### Crystals that contain zirconium: calculated density of states near the Fermi level, degree of spin polarisation near the Fermi level and net spin moment per atom

We calculated the density of states near the Fermi level, degree of spin polarisation near the Fermi level and net spin moment per atom of 8 crystals that contain zirconium with AM05 in SIESTA, and the table collects the results. Each crystal structure had been relaxed with PBEsol beforehand.

| crystal | structure | DOS within 0.2 eV of the Fermi level (states/eV per atom) | degree of spin polarisation (%) | net moment per atom (μB) |
|---|---|---|---|---|
| La2ZrCoO6 | P4/mmm | 0.173 | 21.2 | 0.04 |
| Ba2ZrRuO6 | P4/mmm | 0.486 | 3.0 | 0.03 |
| ZrFe2 | cubic Laves | 0.859 | 15.6 | 0.99 |
| ZrNbVN3 | Imm2 | 0.553 | 17.9 | 0.10 |
| Sr2ZrRuO6 | I4/m | 0.281 | 78.8 | 0.20 |
| ZrHfCrN3 | P3m1 | 0.325 | 4.5 | 0.31 |
| ZrMnGa2 | Cmmm | 0.618 | 1.8 | 0.64 |
| ZrMnNi2 | Amm2 | 0.785 | 8.2 | 0.93 |

Comparing any two crystals, the one with the higher density of states near the Fermi level usually has the larger net spin moment per atom too. The tendency does not hold for Ba2ZrRuO6 and Sr2ZrRuO6. Although Ba2ZrRuO6 has the higher density of states near the Fermi level, 0.486 states/eV per atom compared with 0.281 states/eV per atom, its net spin moment per atom of 0.03 μB is smaller than the 0.20 μB of Sr2ZrRuO6. Averaged over the 3 crystals that contain oxygen, the net spin moment per atom is 0.09 μB. For the remaining crystals the mean is 0.59 μB.